**Crystals that contain palladium, with calculated density and volume per atom**

For 9 crystals that contain palladium, the density and volume per atom given here were computed at the PBE level using VASP 6.6.1.

| crystal | structure | density (g/cm³) | volume per atom (Å³) |
|---|---|---|---|
| PdPt5 | P-6m2 | 19.13 | 15.652 |
| PdPt3Si2Ge2 | Cc | 11.54 | 16.064 |
| FeNi9PdPt | P4mm | 10.38 | 11.807 |
| NiPd | P4/nmm | 10.38 | 13.209 |
| Co5Pd3 | P-6m2 | 10.01 | 12.730 |
| V6FePd | Pm-3 | 7.34 | 13.228 |
| ZrPdSi2 | P4/mmm | 6.62 | 15.908 |
| Pd4Te3S5 | R3 | 6.54 | 20.498 |
| TiNiPd2Si4 | Pm | 6.22 | 14.411 |

The volume per atom and the density appear to be unrelated for the crystals considered here. To obtain the density in g/cm³, the mean atomic mass in u is divided by the volume per atom in Å³ and the result is multiplied by 1.6605. For the 3 entries that contain nickel, the volume per atom averages 13.142 Å³. The corresponding mean for the other entries is 15.680 Å³.